**The volume per atom and density of crystals of the CsCl type**

We calculated the volume per atom and density of 7 crystals of the CsCl type. The method was PET-OMat-S, and the program was UPET. The results fill the table below.

| crystal | volume per atom (Å³) | density (g/cm³) |
|---|---|---|
| LiNb | 15.3 | 5.4 |
| TlI | 39.4 | 7.0 |
| NaI | 33.6 | 3.7 |
| ThSn | 29.2 | 10.0 |
| VCo | 12.2 | 7.5 |
| NaAu | 22.0 | 8.3 |
| CeMg | 28.0 | 4.9 |

In this set, the density does not track the volume per atom. The two seem unrelated. A crystal's density depends only on how heavy its atoms are on average and how much room each one has. The mean atomic mass in u, divided by the volume per atom in Å³, times 1.6605, gives the density in g/cm³. TlI has the largest volume per atom in the table, at 39.4 Å³. VCo has the smallest, at 12.2 Å³.